## Table of band gaps, crystals of space group P2_1/m

Calculation setup: r2SCAN+D3(BJ), code VASP 6.6.1. The table gives band gaps for 8 crystals of space group P2_1/m. The input structures are PBE+D3(BJ)-relaxed. The mean atomic mass is not a calculated result. It follows directly from the formula.

```
crystal	band gap (eV)	mean atomic mass (u)
In2SeS	1.0	85
SbSI	1.6	94
SnSeS	0.9	77
BiSbTe3	0.2	143
Sn2SeS3	1.1	69
SnP2	0.0	60
GeSeS	0.0	61
SbP2	0.0	61
```

5 of the crystals contain sulfur. Their mean band gap is 0.9 eV, compared with 0.1 eV for the rest. There is a positive tendency between band gap and mean atomic mass. Where the band gap is larger, the mean atomic mass is mostly higher too. Sn2SeS3 goes against this: its band gap is larger than that of BiSbTe3 (1.1 eV against 0.2 eV), yet its mean atomic mass is lower (69 u against 143 u).